Here are 11 crystals of space group P3m1 that contain nitrogen, each with its lattice thermal conductivity at 300 K, volume per atom and static permittivity as calculated with PBEsol in VASP.

```
crystal  lattice thermal conductivity at 300 K (W/(m K))  volume per atom (Å³)  static relative permittivity
AlB3N4                                            168.34                  6.99                             9
Al5GaN6                                           129.12                 10.63                             9
Al2GaN3                                           130.73                 10.77                             9
GaAl3N4                                           147.23                 10.69                             9
AlGa2N3                                           128.18                 11.06                            10
ScAl5N6                                            99.51                 11.08                            10
Al3InN4                                            92.53                 11.65                            10
Ga3AlN4                                           152.16                 11.14                            10
ScAl3N4                                            90.03                 11.36                            10
YScInN3                                             8.69                 12.66                            45
YScGaN3                                             5.22                 11.60                            51
```

The lattice thermal conductivity at 300 K is highest for AlB3N4 (168.34 W/(m K)) and lowest for YScGaN3 (5.22 W/(m K)). Where the lattice thermal conductivity at 300 K is higher, the static permittivity is usually lower. Compare Ga3AlN4 and Al5GaN6. The lattice thermal conductivity at 300 K is 152.16 W/(m K) for Ga3AlN4 and 129.12 W/(m K) for Al5GaN6, so Ga3AlN4 has the higher lattice thermal conductivity at 300 K. Still, its static permittivity of 10 is higher than the 9 of Al5GaN6. Averaged over the 4 crystals that contain scandium, the lattice thermal conductivity at 300 K is 50.86 W/(m K). For the others it is 135.47 W/(m K).